## Volume per atom and density, computed for crystals of three elements

UPET calculations with PET-OMat-S supplied the volume per atom and density of the 11 crystals of three elements tabulated below. The mean atomic mass is not a calculated result. It follows from the chemical formula.

| crystal | structure | mean atomic mass (u) | volume per atom (Å³) | density (g/cm³) |
|---|---|---|---|---|
| Zn2CdS3 | I-4m2 | 57 | 22.0 | 4.26 |
| Al5GaSb6 | Cm | 78 | 30.2 | 4.28 |
| MgGeSb2 | R-3m | 85 | 25.5 | 5.55 |
| LaCeBr6 | P-6 | 95 | 32.0 | 4.91 |
| AlAgTe2 | I-42d | 98 | 31.5 | 5.15 |
| Ni3Pt3P2 | P-4m2 | 103 | 13.2 | 12.96 |
| NiSnSb2 | R3m | 105 | 28.8 | 6.06 |
| AlIn6Sb7 | R3 | 112 | 35.5 | 5.23 |
| Pt2SiGe | Pm | 123 | 16.1 | 12.68 |
| LuAuSi | P-6m2 | 133 | 19.2 | 11.52 |
| GdLuTe2 | R-3m | 147 | 29.1 | 8.38 |

Of the crystals listed, Ni3Pt3P2 has the highest density, 12.96 g/cm³, and Zn2CdS3 the lowest, 4.26 g/cm³. Crystals with a higher density tend to have a higher mean atomic mass as well. Compared with GdLuTe2, Ni3Pt3P2 has a higher density, 12.96 g/cm³ against 8.38 g/cm³. Even so, its mean atomic mass of 103 u is lower than that of GdLuTe2, 147 u. Although the atoms of GdLuTe2 are heavier, it is the less dense of the two because they take up more room: 29.1 Å³ per atom against 13.2 Å³ for Ni3Pt3P2. Density is the mean atomic mass divided by the volume per atom, so the larger volume outweighs the extra mass. Among the 3 crystals that contain aluminium, the density averages 4.89 g/cm³. The remaining crystals average 8.29 g/cm³.